For 7 crystals that contain phosphorus I have put together the density of states near the Fermi level and Fermi velocity below. None of these numbers are measured. They come from LDA calculations run in GPAW 26.7.0. The structures were not relaxed with the same method. That step had been done with r2SCAN beforehand. Only the mean atomic mass is not a calculated value here. It is taken from the formula of each crystal. Whether all of these crystals can be made is not something these calculations show. Some of them exist only on paper.

```
crystal	structure	mean atomic mass (u)	DOS within 0.2 eV of the Fermi level (states/eV per atom)	mean Fermi velocity (×10⁵ m/s)
BP	NiAs type	21	0.269	10.473
Al2PN	P-3m1	25	0.295	9.966
BP	rock salt	21	0.379	10.923
MgCuPI	Pmm2	61	0.503	3.243
ZnHgP	half-Heusler	99	0.565	6.989
ZrPbPI	R3m	114	0.661	2.288
MgCoPI	Pmm2	60	0.788	2.260
```

Of the crystals in the table, BP (rock salt) has the highest Fermi velocity (10.923 ×10⁵ m/s) and MgCoPI the lowest Fermi velocity (2.260 ×10⁵ m/s). There is a tendency for a higher Fermi velocity to go with a lower density of states near the Fermi level. It is a tendency, not a strict rule. An example that does not fit is BP (rock salt), whose Fermi velocity of 10.923 ×10⁵ m/s is higher than the 10.473 ×10⁵ m/s of BP (NiAs type), while its density of states near the Fermi level, at 0.379 states/eV per atom, is higher than the 0.269 states/eV per atom of BP (NiAs type). The 3 crystals that contain iodine have a mean Fermi velocity of 2.597 ×10⁵ m/s, the others one of 9.588 ×10⁵ m/s.